Sheets that contain selenium and their ionisation energy and minimum direct gap

Calculations with VASP at the HSE06 level have now been completed for 12 sheets that contain selenium, and the table gives their ionisation energy and minimum direct gap. All structures come from an earlier relaxation with PBE+D3(BJ).

| crystal | form | ionisation energy (eV) | minimum direct gap (eV) |
|---|---|---|---|
| LiHf2CuSe5 | single layer | 5.2 | 1.159 |
| MoSe2 | 5 layers | 5.3 | 2.045 |
| WSe2 | single layer | 5.5 | 2.145 |
| GaSe | turned 180°, Se over a hollow | 5.9 | 2.369 |
| HfSe2 | 4 layers | 5.9 | 2.164 |
| Bi2TeSe2 | single layer | 5.9 | 1.735 |
| ZrSe2 | 4 layers | 6.0 | 1.786 |
| P2Se3 | single layer | 6.0 | 2.926 |
| GeAsSe | 3 layers | 6.1 | 2.428 |
| PtSe2 | single layer | 6.1 | 2.259 |
| InSe | turned 180°, Se over Se | 6.2 | 2.035 |
| Sn2Se3S | 2 layers | 6.6 | 1.517 |

For ionisation energy, the range runs from 5.2 eV for LiHf2CuSe5 up to 6.6 eV for Sn2Se3S. No clear connection between minimum direct gap and ionisation energy appears in these results.